Work function and density of states near the Fermi level of films with (10-10) faces

Below are 8 films with (10-10) faces. Their work function and density of states near the Fermi level were calculated with r2SCAN. The program was the unnamed code. The structures used here come from an earlier relaxation with PBE.

| crystal | crystal structure | film | work function (eV) | DOS within 0.2 eV of the Fermi level (states/eV per atom) |
|---|---|---|---|---|
| ZrTi2C3(10-10) | P-3m1 | 11.0 Å | 3.98 | 0.472 |
| PtSn3Te8(10-10) | P-3m1 | 7.4 Å | 4.95 | 0.335 |
| NiPdSi(10-10) | P-62m | 21.3 Å | 4.74 | 0.269 |
| VMoN2(10-10) | P6_3/mmc | 7.3 Å | 4.60 | 0.472 |
| Ti3Ta3Cu2Ru4(10-10) | P-3m1 | 7.6 Å | 3.96 | 0.772 |
| Zr3VRu3Si2(10-10) | P-62m | 5.7 Å | 3.61 | 0.964 |
| ReB2(10-10) | P6_3/mmc | 5.0 Å | 4.59 | 0.300 |
| MgIn5(10-10) | P-62m | 10.1 Å | 4.09 | 0.422 |

- The work function and the density of states near the Fermi level tend to move in opposite directions. There may be exceptions.
- An exception is VMoN2(10-10). Its work function of 4.60 eV is larger than the 4.09 eV of MgIn5(10-10). Its density of states near the Fermi level of 0.472 states/eV per atom is higher than the 0.422 states/eV per atom of MgIn5(10-10).
- Zr3VRu3Si2(10-10) has the highest density of states near the Fermi level, with 0.964 states/eV per atom. NiPdSi(10-10) has the lowest, with 0.269 states/eV per atom.